Comparing minimum direct gap and volume per atom across crystals of space group R3m

We calculated minimum direct gap and volume per atom for 9 crystals of space group R3m. The method was PBE and the program was GPAW. The results are collected in the table below. Unlike the other columns, the mean atomic mass was not computed. It is simply read off from the formula.

| crystal | minimum direct gap (eV) | volume per atom (Å³) | mean atomic mass (u) |
|---|---|---|---|
| NaBiTeSe | 1.3 | 30.52 | 109.64 |
| CsGeBr3 | 1.5 | 38.73 | 89.05 |
| Y2CdP2Br2 | 0.5 | 29.91 | 73.14 |
| Mg2AsI | 0.7 | 33.07 | 62.61 |
| ScAlAs2 | 1.7 | 26.10 | 55.45 |
| Si7Ge3 | 0.9 | 21.45 | 41.45 |
| CuBS2 | 0.2 | 14.94 | 34.62 |
| RbClO3 | 5.3 | 19.83 | 33.78 |
| GaAlN2 | 2.4 | 11.44 | 31.18 |

For most crystals here, the volume per atom and the mean atomic mass change in the same direction. A larger volume per atom usually comes with a higher mean atomic mass. Not every pair fits. Compare CsGeBr3 (volume per atom 38.73 Å³, mean atomic mass 89.05 u) with NaBiTeSe (volume per atom 30.52 Å³, mean atomic mass 109.64 u). The volume per atom is larger for CsGeBr3, and yet the mean atomic mass is lower. The volume per atom is largest for CsGeBr3 (38.73 Å³) and smallest for GaAlN2 (11.44 Å³).